**Computed density, transverse speed of sound and bulk modulus for crystals that contain iridium**

Listed here are 15 crystals that contain iridium with their density, transverse speed of sound and bulk modulus, calculated with PET-OMat-S in UPET.

| crystal | structure | density (g/cm³) | transverse speed of sound (km/s) | bulk modulus (GPa) |
|---|---|---|---|---|
| Co2IrSi6 | Immm | 6.389 | 2.92 | 179 |
| Al6Co3AgIr2 | P-3m1 | 8.728 | 2.52 | 167 |
| MnAl5Co2PtIr | Pm | 9.012 | 3.04 | 174 |
| NdIrGe3 | I4mm | 9.183 | 2.04 | 98 |
| Ti4CoIr3Sb4 | P-43m | 9.550 | 2.46 | 152 |
| Ir3WO8 | Immm | 10.932 | 2.94 | 254 |
| YNiIr | Pma2 | 11.235 | 2.34 | 151 |
| Ni2PtIrSi2 | P3m1 | 11.563 | 2.15 | 167 |
| CaIr2 | cubic Laves | 12.965 | 2.19 | 166 |
| Pd3Ir | C2/c | 14.158 | 2.24 | 195 |
| NbCo4Ir2W | Amm2 | 14.301 | 3.12 | 262 |
| Ir4SiGe | R-3m | 15.377 | 1.50 | 232 |
| NiIr | Pmmn | 16.286 | 2.80 | 262 |
| GaIrRe6 | P4/mmm | 19.176 | 1.88 | 291 |
| PtIr7 | Fmm2 | 21.738 | 2.12 | 321 |

Of all entries, PtIr7 has the highest density (21.738 g/cm³). Co2IrSi6 has the lowest (6.389 g/cm³). There is a tendency for the density to increase with the bulk modulus. The tendency does not hold for Co2IrSi6 and YNiIr. Although the bulk modulus of Co2IrSi6 is higher (179 GPa against 151 GPa), its density is lower (6.389 g/cm³ against 11.235 g/cm³). A second deviation occurs for MnAl5Co2PtIr and CaIr2. Although the bulk modulus of MnAl5Co2PtIr is higher (174 GPa against 166 GPa), its density is lower (9.012 g/cm³ against 12.965 g/cm³). Crystals that contain cobalt (5 of them) have a mean density of 9.596 g/cm³, compared with 14.261 g/cm³ for the others. The calculations say nothing about whether each of these crystals can be made. Some are known only on paper.